# Fermi velocity and density of states near the Fermi level of crystals of the CdI2 type

Calculations with WC in SIESTA gave the Fermi velocity and density of states near the Fermi level listed here for 6 crystals of the CdI2 type. Before these calculations, all structures had been relaxed with PBEsol. The column of mean atomic mass is derived from the formula alone and involves no calculation.

| crystal | mean Fermi velocity (×10⁵ m/s) | mean atomic mass (u) | DOS within 0.2 eV of the Fermi level (states/eV per atom) |
|---|---|---|---|
| Ni2Pd | 2.555 | 74.6 | 1.66 |
| Ni2Pt | 2.887 | 104.2 | 1.56 |
| CoNi2 | 3.156 | 58.8 | 1.16 |
| NiPt2 | 3.374 | 149.6 | 1.56 |
| FeNi2 | 3.665 | 57.7 | 0.85 |
| NiTe2 | 6.044 | 104.6 | 0.53 |

At 6.044 ×10⁵ m/s, the Fermi velocity of NiTe2 is the highest in the table. The lowest is that of Ni2Pd, at 2.555 ×10⁵ m/s. A higher Fermi velocity is, as a rule, accompanied by a lower density of states near the Fermi level. NiPt2 and CoNi2 go against this tendency. The Fermi velocity of NiPt2 is higher (3.374 ×10⁵ m/s against 3.156 ×10⁵ m/s), yet its density of states near the Fermi level is higher: 1.56 states/eV per atom against 1.16 states/eV per atom.